The following table gives calculated values of band gaps for 15 crystals that contain antimony. The calculations were carried out in GPAW 26.7.0 at the r2SCAN+D3(BJ) level. All calculations start from crystal structures that had been relaxed beforehand with r2SCAN. The column giving the mean atomic mass is determined by the formula of each crystal rather than by the calculations.

| crystal | structure | mean atomic mass (u) | band gap (eV) |
|---|---|---|---|
| MgAuSb | half-Heusler | 114.3 | 0.00 |
| AlIn7Sb2As6 | Pm | 95.2 | 0.00 |
| Ca2AgSb | Heusler | 77.4 | 0.00 |
| In6SbAs3P2 | P3m1 | 91.4 | 0.00 |
| Ga3Sb2As | P3m1 | 87.9 | 0.00 |
| InBSb2 | P-4m2 | 92.3 | 0.00 |
| AlBSb2 | P-4m2 | 70.3 | 0.15 |
| Ga3In2SbAs4 | Cm | 86.0 | 0.32 |
| NaSbS2 | C2/m | 52.2 | 0.55 |
| Al2InSbAs2 | Imm2 | 73.4 | 0.90 |
| AlSb | P4_2/mnm | 74.4 | 1.11 |
| NaSbS2 | C2/c | 52.2 | 1.12 |
| Al3In2SbAs4 | Cm | 73.2 | 1.18 |
| NaSbO3 | Cmcm | 38.5 | 1.74 |
| NaSbO3 | Pnma | 38.5 | 2.18 |

Averaged over the 4 crystals that contain sodium, the band gap comes to 1.40 eV, compared with 0.33 eV for the others. A general tendency emerges from the data, in that a lower mean atomic mass is usually found in crystals with a larger band gap. Not all crystals follow the trend, as AlSb and AlBSb2 show. The band gap is larger for AlSb (1.11 eV versus 0.15 eV), but the mean atomic mass of AlSb, 74.4 u, is higher than that of AlBSb2, 70.3 u.